## Computed density, band gap, effective electron mass and mean nearest-neighbour distance for crystals of space group P4/mmm that contain oxygen

The table below lists the density, band gap, effective electron mass and mean nearest-neighbour distance of 9 crystals of space group P4/mmm that contain oxygen, all calculated with LDA in Quantum ESPRESSO.

\begin{tabular}{lrrrr}
\hline
crystal & density (g/cm³) & band gap (eV) & electron mass (mₑ) & mean nearest-neighbour distance (Å) \\
\hline
Ca2TiSnO6 & 4.8 & 1.81 & 0.610 & 2.0737 \\
SrCaTi2O6 & 4.7 & 1.86 & 0.512 & 2.0737 \\
BaSrTi2O6 & 5.8 & 1.81 & 0.534 & 2.1101 \\
KLaSn2O6 & 6.5 & 1.75 & 0.226 & 2.1642 \\
Ca2ZrHfO6 & 5.6 & 3.43 & 0.487 & 2.1783 \\
SrCaHf2O6 & 7.2 & 3.72 & 0.473 & 2.1946 \\
NaTaSO2 & 6.0 & 1.28 & 0.260 & 2.2085 \\
SrCaZr2O6 & 5.0 & 3.31 & 0.482 & 2.2091 \\
Ba2HfPbO6 & 8.7 & 0.62 & 0.205 & 2.2331 \\
\hline
\end{tabular}

Here is a series in which a single element moves down its group: SrCaTi2O6 2.0737 Å, SrCaZr2O6 2.2091 Å, SrCaHf2O6 2.1946 Å. The mean nearest-neighbour distance follows no steady direction. As a rule of thumb, the effective electron mass tends to be smaller where the mean nearest-neighbour distance is larger. There are exceptions.

Not every crystal fits, though. SrCaZr2O6 has a larger mean nearest-neighbour distance than KLaSn2O6 (2.2091 Å against 2.1642 Å), yet a larger effective electron mass (0.482 mₑ against 0.226 mₑ). Compare NaTaSO2 with SrCaZr2O6: the mean nearest-neighbour distance is almost equal, 2.2085 Å against 2.2091 Å, while the effective electron mass is 0.260 mₑ against 0.482 mₑ. With LDA, calculated band gaps tend to come out smaller than the measured values. With LDA, volumes are usually a bit smaller than the measured values, and the densities correspondingly a bit too high. Calculations of this kind do not tell us whether all of these crystals can actually be made. Some of them exist only on paper.